## Crystals of space group Pm compared by mean nearest-neighbour distance and density

The mean nearest-neighbour distance and density listed here for 21 crystals of space group Pm are calculated values (PET-OMat-S, UPET). Mean atomic masses come from the chemical formulas, not from the calculations.

```
crystal,mean atomic mass (u),mean nearest-neighbour distance (Å),density (g/cm³)
Pt5RuSiGe2,139,2.4453,14.888
Pb8TeSe3S4,134,3.0469,7.660
Pt3IrGe4,133,2.5018,13.354
PdPtGe,125,2.5325,13.179
Ge3PbTe4,117,2.8780,6.379
PtGe3Te2SeS,97,2.6501,6.985
Al2BiSb,96,2.7214,5.019
TaNbMo2As4,96,2.5674,9.176
Ni3PdPt2SiGe2,94,2.3773,11.367
MnFe4Ni3Pt2,84,2.5295,11.151
ZrHf2BCN,81,2.3190,10.432
Zn4Te2SeS,78,2.4827,5.099
Mg2ZnCdSe4,68,2.5517,4.199
Al2In2As3N,65,2.2908,4.943
Al4Te2SeS,59,2.5022,3.374
Ge5Sn2C5,55,1.9703,5.665
Ni3PdSi3Ge,55,2.3304,6.873
Al2Co5Cu3,54,2.4613,7.583
Si9Ge7,48,2.3928,3.634
K2TaNbO6,45,2.1092,5.560
Be2Ge2AsP3,41,2.2409,3.727
```

In this table, a larger mean nearest-neighbour distance usually comes with a higher mean atomic mass. Not every pair fits. Although the mean nearest-neighbour distance of Mg2ZnCdSe4 is larger than that of Pt5RuSiGe2 (2.5517 Å, 2.4453 Å), its mean atomic mass, 68 u, is lower than the 139 u of Pt5RuSiGe2. No crystal in the table exceeds Pb8TeSe3S4 in mean nearest-neighbour distance (3.0469 Å), and none falls below Ge5Sn2C5 (1.9703 Å).